Crystals of the WC type, calculated formation energy, lattice parameter c and maximum zone-centre phonon frequency without LO shift

GPAW calculations with r2SCAN gave the formation energy, lattice parameter c and maximum zone-centre phonon frequency without LO shift of the 6 crystals of the WC type tabulated below.

```
crystal  formation energy (eV/atom)   c (Å)  max. phonon at Γ, no LO shift (cm⁻¹)
NbP                           -1.11  3.3242                                   367
MoC                           -0.21  2.8151                                   597
MoP                           -0.71  3.1840                                   406
WP                            -0.43  3.1968                                   403
HfS                           -1.72  3.4382                                   317
HfSe                          -1.34  3.6094                                   216
```

- MoC has the highest formation energy in the table (-0.21 eV/atom), HfS the lowest formation energy (-1.72 eV/atom).
- As a rule, the maximum zone-centre phonon frequency without LO shift is higher where the formation energy is higher.
- WP is an exception: its formation energy is higher than that of MoP (-0.43 eV/atom against -0.71 eV/atom), yet its maximum zone-centre phonon frequency without LO shift is lower (403 cm⁻¹ against 406 cm⁻¹).